Values of ionisation energy and band gap were computed with LAK in VASP for 9 films that contain selenium. They are listed below. Structural relaxation had been carried out beforehand with LDA.

| crystal | crystal structure | film | ionisation energy (eV) | band gap (eV) |
|---|---|---|---|---|
| BeSe(110) | zinc blende | 9.0 Å | 6.30 | 3.0 |
| Zn3Cd2Se2S3(11-20) | R3m | 3.9 Å | 6.19 | 2.9 |
| CdSe(10-10) | wurtzite | 14.8 Å | 5.92 | 1.8 |
| Ag2Se(100) | Cmcm | 6.8 Å | 5.41 | 1.4 |
| TlSe(101) | I4/mcm | 10.3 Å | 5.20 | 0.9 |
| PbSe(110) | – | 15 Å, Pb at the surface | 4.52 | 0.5 |
| Sn2Pb5Se7(110) | – | 15 Å, Sn at the surface | 4.83 | 0.5 |
| Bi3SbTe5Se(010) | Cm | 8.6 Å | 4.64 | 0.5 |
| Cd2Pb5Se7(110) | – | 15 Å, Cd at the surface | 4.96 | 0.4 |

BeSe(110) has the largest band gap (3.0 eV) and Cd2Pb5Se7(110) the smallest (0.4 eV). A larger band gap usually goes together with a higher ionisation energy in this table. One exception is PbSe(110). Its band gap is larger than that of Cd2Pb5Se7(110) (0.5 eV against 0.4 eV), but its ionisation energy, 4.52 eV, is lower than that of Cd2Pb5Se7(110), 4.96 eV. For the 3 crystals that contain lead, the mean band gap is 0.5 eV. The rest have a mean of 1.8 eV.